## A comparison of films with (100) faces that contain nitrogen by mean nearest-neighbour distance, work function and density of states near the Fermi level

My calculations with PBEsol in Quantum ESPRESSO 7.5 gave the mean nearest-neighbour distance, work function and density of states near the Fermi level of the 10 films with (100) faces that contain nitrogen shown in the table.

\begin{tabular}{lrrrrr}
\hline
crystal & crystal structure & film & mean nearest-neighbour distance (Å) & work function (eV) & DOS within 0.2 eV of the Fermi level (states/eV per atom) \\
\hline
Hf6CN5(100) & C2/m & 13.5 Å & 2.206 & 2.284 & 0.3 \\
TaWN2(100) & Pmn2\_1 & 4.6 Å & 1.955 & 3.619 & 0.3 \\
ZrHfTi4N6(100) & C2/m & 13.8 Å & 2.093 & 3.363 & 0.4 \\
Zr2CN(100) & P4/nmm & 6.5 Å & 2.164 & 3.094 & 0.5 \\
Zr2Ti2NbN5(100) & C2/m & 13.4 Å & 2.078 & 3.737 & 0.5 \\
Ta2W2CN3(100) & Imm2 & 5.8 Å & 2.090 & 4.577 & 0.5 \\
Hf5NbN6(100) & C2/m & 9.5 Å & 2.160 & 3.675 & 0.5 \\
Nb4N3(100) & I4/mmm & 8.7 Å & 2.119 & 3.228 & 0.6 \\
ZrHfN2(100) & Pmmn & 4.7 Å & 2.096 & 3.719 & 0.6 \\
Zr2N(100) & rutile & 10.7 Å & 2.223 & 3.360 & 0.9 \\
\hline
\end{tabular}

At the top of the range for mean nearest-neighbour distance is Zr2N(100) with 2.223 Å, and at the bottom is TaWN2(100) with 1.955 Å. As far as I can see, the work function tends to be smaller where the mean nearest-neighbour distance is larger, with some exceptions. For Ta2W2CN3(100) and TaWN2(100), the relation is reversed. The mean nearest-neighbour distance of Ta2W2CN3(100) is larger (2.090 Å against 1.955 Å), but its work function is larger (4.577 eV against 3.619 eV).